The 8 crystals of two elements in the table are listed with their mean nearest-neighbour distance, density of states near the Fermi level, formation energy and density. These were obtained from calculations with PBEsol+SOC in VASP 6.6.1.

| crystal | structure | mean nearest-neighbour distance (Å) | DOS within 0.2 eV of the Fermi level (states/eV per atom) | formation energy (eV/atom) | density (g/cm³) |
|---|---|---|---|---|---|
| Cu2C | antifluorite | 2.1263 | 0.495 | 0.8726 | 7.80 |
| ZnBi2 | P6/mmm | 3.1910 | 0.574 | 0.2687 | 9.51 |
| TlBi2 | P6/mmm | 3.2976 | 0.471 | -0.0344 | 11.10 |
| TaMo3 | Fm-3m | 2.7379 | 0.501 | -0.1199 | 12.32 |
| BeAu | R-3m | 2.5015 | 0.324 | 0.0218 | 13.04 |
| BeAu | P2_13 | 2.4692 | 0.225 | -0.2261 | 13.61 |
| VW | CsCl type | 2.6371 | 0.785 | -0.0651 | 13.81 |
| HfRu | CsCl type | 2.7731 | 0.225 | -0.7910 | 14.14 |

The formation energy tends to fall as the density rises. Compare BeAu (R-3m) with TlBi2: the density is 13.04 g/cm³ and 11.10 g/cm³, so BeAu (R-3m) has the higher density. The formation energy of BeAu (R-3m) (0.0218 eV/atom) is nevertheless higher than that of TlBi2 (-0.0344 eV/atom).